# Results table: lattice parameter c and bulk modulus of crystals of the NiAs type

Calculated with PET-MAD-S 1.6 in UPET, the lattice parameter c and bulk modulus of 12 crystals of the NiAs type are collected in the table below.

```
crystal  c (Å)  bulk modulus (GPa)
LaBi     8.324                  40
CdTe     7.147                  50
GeSn     6.889                  55
InAs     6.806                  67
GaAs     6.384                  84
AlP      5.727                 100
LuS      6.814                 102
YN       5.981                 147
HfC      5.769                 197
ZrN      5.575                 242
TaC      5.512                 244
SiC      4.759                 251
```

At the top of the bulk modulus range sits SiC with 251 GPa. At the bottom is LaBi with 40 GPa. Crystals with a higher bulk modulus mostly have a smaller lattice parameter c, though not in every case. One exception: LuS has the higher bulk modulus (102 GPa against 84 GPa for GaAs), yet its lattice parameter c (6.814 Å) is larger than that of GaAs (6.384 Å). YN and AlP form a further exception. YN has the higher bulk modulus (147 GPa against 100 GPa), yet its lattice parameter c (5.981 Å) is larger than that of AlP (5.727 Å). Mean bulk modulus: 231 GPa for the 3 crystals that contain carbon, 99 GPa for all others.